## Crystals of space group Amm2 and their calculated mean nearest-neighbour distance, phonon-limited resistivity at 300 K, density of states near the Fermi level and electron–phonon coupling constant

The following data cover 14 crystals of space group Amm2. For each crystal they give the mean nearest-neighbour distance, phonon-limited resistivity at 300 K, density of states near the Fermi level and electron–phonon coupling constant, calculated with r2SCAN in the unnamed plane-wave code.

\begin{tabular}{lrrrr}
\hline
crystal & mean nearest-neighbour distance (Å) & resistivity from phonons at 300 K (μΩ cm) & DOS within 0.2 eV of the Fermi level (states/eV per atom) & electron–phonon coupling λ \\
\hline
Mo2Si3Ge & 2.598 & 17.52 & 0.1 & 0.1 \\
WMoSi2Ge2 & 2.621 & 19.66 & 0.1 & 0.1 \\
Ta2MoCN2 & 2.062 & 15.57 & 0.2 & 0.2 \\
TaWSi2Ge2 & 2.669 & 13.94 & 0.2 & 0.2 \\
Nb3CN2 & 2.094 & 26.88 & 0.2 & 0.3 \\
TaW2CN2 & 2.186 & 35.64 & 0.3 & 0.7 \\
NbW2CN2 & 2.182 & 28.56 & 0.3 & 0.6 \\
VW2CN2 & 2.142 & 19.29 & 0.3 & 0.4 \\
Ti3Nb3Si4 & 2.509 & 27.81 & 0.4 & 0.2 \\
TiTaAl4 & 2.716 & 15.81 & 0.4 & 0.3 \\
TiTaSi4 & 2.503 & 31.83 & 0.4 & 0.5 \\
TiTa2N3 & 2.192 & 45.48 & 0.5 & 0.4 \\
La2SiGe & 2.889 & 64.67 & 0.8 & 0.5 \\
La2InSi & 3.009 & 107.75 & 0.9 & 0.6 \\
\hline
\end{tabular}

The data show a tendency for the electron–phonon coupling constant and the phonon-limited resistivity at 300 K to move together. A crystal with a larger electron–phonon coupling constant mostly has a higher phonon-limited resistivity at 300 K. One exception concerns NbW2CN2 and TiTa2N3. Of the two, NbW2CN2 has the larger electron–phonon coupling constant, at 0.6 compared with 0.4. Its phonon-limited resistivity at 300 K of 28.56 μΩ cm is nevertheless lower than the 45.48 μΩ cm found for TiTa2N3.